Crystals with the bcc structure: calculated density of states at the Fermi level and lattice parameter a

We calculated density of states at the Fermi level and lattice parameter a for 8 crystals with the bcc structure. The method was PBEsol, and the program was GPAW 26.7.0.

| crystal | DOS at the Fermi level (states/eV per atom) | a (Å) |
|---|---|---|
| Mn | 2.115 | 2.757 |
| Ni | 1.564 | 2.759 |
| Ru | 1.951 | 3.018 |
| Ti | 2.056 | 3.207 |
| Ag | 0.285 | 3.225 |
| Nb | 1.483 | 3.268 |
| Ta | 1.276 | 3.283 |
| In | 0.459 | 3.709 |

Where the density of states at the Fermi level is higher, the lattice parameter a is usually smaller. The tendency does not hold for Ti and Ni. Ti has a higher density of states at the Fermi level (2.056 states/eV per atom vs. 1.564 states/eV per atom). Its lattice parameter a is nonetheless larger (3.207 Å vs. 2.759 Å). The lattice parameter a ranges from 2.757 Å for Mn to 3.709 Å for In.